Computed mean nearest-neighbour distance and lattice parameter c of crystals of space group Cm

We calculated the mean nearest-neighbour distance and lattice parameter c of 6 crystals of space group Cm with HSEsol, using the unnamed plane-wave code, and collected the results in the table below.

```
crystal     mean nearest-neighbour distance (Å)   c (Å)
Cu4SiGeTe6                                2.523  7.2383
GaCdCuS3                                  2.303  6.7255
ZnGaCuS3                                  2.266  6.5071
TaW2CN2                                   2.164  5.7453
NbW2CN2                                   2.156  5.7455
TiW2CN2                                   2.132  5.6590
```

Across the table, the mean nearest-neighbour distance and the lattice parameter c mostly increased together. The comparison of TaW2CN2 with NbW2CN2 ran counter to this: a mean nearest-neighbour distance of 2.164 Å against 2.156 Å came with a lattice parameter c of 5.7453 Å against 5.7455 Å, so the lattice parameter c of TaW2CN2 was smaller.